I calculated the degree of spin polarisation near the Fermi level and maximum atomic spin moment for 10 crystals that contain ruthenium with LDA, using FLEUR MaX-R8.1, and list the results below. The crystal structures were relaxed beforehand with PBEsol. Note on the table: the mean atomic mass is taken from the formula and is not a calculated quantity.

| crystal | structure | degree of spin polarisation (%) | max. spin moment of an atom (μB) | mean atomic mass (u) |
|---|---|---|---|---|
| Hf2Ru3N5 | I4/mmm | 1.3 | 0.22 | 73.02 |
| Co2NiRu | P4/mmm | 3.4 | 0.93 | 69.41 |
| Al2Ru5 | R-3m | 5.8 | 0.74 | 79.90 |
| Ni2Cu2Ru | C2/m | 6.3 | 0.31 | 69.11 |
| MnRuAs | P-62m | 14.7 | 3.41 | 76.98 |
| Co5NiRu2 | P4/mmm | 20.6 | 1.52 | 69.44 |
| Hf2VRu2N5 | I4/mmm | 21.3 | 0.52 | 68.01 |
| Co3Ni2Ru | Pmmm | 24.2 | 1.59 | 65.88 |
| CrInCuRu | P4mm | 41.6 | 2.51 | 82.86 |
| SmRuSi | P4/nmm | 90.5 | 5.62 | 93.17 |

SmRuSi has the highest degree of spin polarisation near the Fermi level in the table, at 90.5 %, and Hf2Ru3N5 the lowest, at 1.3 %. I see a general tendency for degree of spin polarisation near the Fermi level and maximum atomic spin moment to increase together. The tendency does not hold for Ni2Cu2Ru and Co2NiRu. Although Ni2Cu2Ru has the higher degree of spin polarisation near the Fermi level, 6.3 % compared with 3.4 %, its maximum atomic spin moment of 0.31 μB is smaller than the 0.93 μB of Co2NiRu.